Listed below are 8 indium-doped crystals. Their distance to the site's neighbours, density of states near the Fermi level and change in volume per atom were calculated in CP2K 2026.2 with PBE.

| crystal | crystal structure | defect | mean distance to neighbours (Å) | DOS within 0.4 eV of the Fermi level (states/eV per atom) | change in volume (%) |
|---|---|---|---|---|---|
| GeSn7 | P-43m | In-doped, cell of 32 atoms | 2.8687 | 0.14 | 0.87 |
| SiGe2C | P-4m2 | In-doped, cell of 32 atoms | 2.5171 | 0.17 | 1.89 |
| SrAl2Si2 | P-3m1 | In-doped, cell of 30 atoms | 2.7315 | 0.19 | 2.12 |
| W3Si5Ge | Cm | In-doped, cell of 27 atoms | 2.7428 | 0.20 | 2.48 |
| PtTeSe | P3m1 | In-doped, cell of 27 atoms | 2.8645 | 0.27 | 3.20 |
| Al4CuPt | Cmme | In-doped, cell of 36 atoms | 3.1147 | 0.38 | 1.38 |
| ZnGeSb2 | P-4m2 | In-doped, cell of 32 atoms | 3.1016 | 0.43 | 1.36 |
| Ti2CuS4 | spinel | In-doped, cell of 28 atoms | 2.4548 | 0.60 | 3.31 |

- Distance to the site's neighbours tends to fall as change in volume per atom rises in this table.
- In-doped PtTeSe and In-doped SiGe2C go against this. In-doped PtTeSe has the larger change in volume per atom (3.20 % against 1.89 %) but a larger distance to the site's neighbours (2.8645 Å against 2.5171 Å).
- Likewise, In-doped Al4CuPt has a larger change in volume per atom than In-doped GeSn7 (1.38 % against 0.87 %) but a larger distance to the site's neighbours (3.1147 Å against 2.8687 Å).
- In-doped Al4CuPt tops the table in distance to the site's neighbours with 3.1147 Å, and In-doped Ti2CuS4 comes last with 2.4548 Å.